## Crystals of space group R-3m that contain sulfur: calculated band gaps

For 10 crystals of space group R-3m that contain sulfur, the band gaps given below were obtained from PBEsol calculations performed in the unnamed plane-wave code. Unlike the other quantities, the mean atomic mass is obtained from the formula rather than from the calculations.

```
crystal  band gap (eV)  mean atomic mass (u)
CdS               0.00                    72
ZrS               0.00                    62
KLaS2             2.54                    61
GaS               1.72                    51
NaYS2             2.14                    44
NiS2              0.05                    41
TiS               0.00                    40
SiS2              1.12                    31
MgAl2S4           1.93                    30
MgS               0.00                    28
```

For ZrS and KLaS2, the mean atomic mass is almost the same (62 u versus 61 u), whereas the band gap differs distinctly (0.00 eV versus 2.54 eV). Sorting the crystals by mean atomic mass does not produce any clear ordering in band gap.